Density of states near the Fermi level and Fermi velocity calculated for crystals that contain niobium

The following table gathers 7 crystals that contain niobium. For each of them, the density of states near the Fermi level and Fermi velocity were obtained by calculation with LDA in VASP. Before these calculations were made, the structures were relaxed with PBE, a different method. Calculations of this kind do not show whether all of these crystals can be made, and some of them exist only on paper.

```
crystal	structure	DOS within 0.2 eV of the Fermi level (states/eV per atom)	mean Fermi velocity (×10⁵ m/s)
NbW	Cmmm	0.626	7.52
HfNbN2	P4/mmm	0.456	7.96
TiNbSiC	R3m	0.620	4.04
NbVSiC	R3m	0.920	3.43
NbN	wurtzite	0.299	3.21
TaNbSiC	R3m	0.680	4.92
NbN	zinc blende	0.685	3.79
```

Of all the crystals in the table, NbVSiC has the highest density of states near the Fermi level, 0.920 states/eV per atom, and NbN (wurtzite) the lowest, 0.299 states/eV per atom. In this set of crystals, knowing the density of states near the Fermi level tells us little about the Fermi velocity. The two show no clear connection. The 3 crystals that contain nitrogen have a mean density of states near the Fermi level of 0.480 states/eV per atom, the others one of 0.712 states/eV per atom.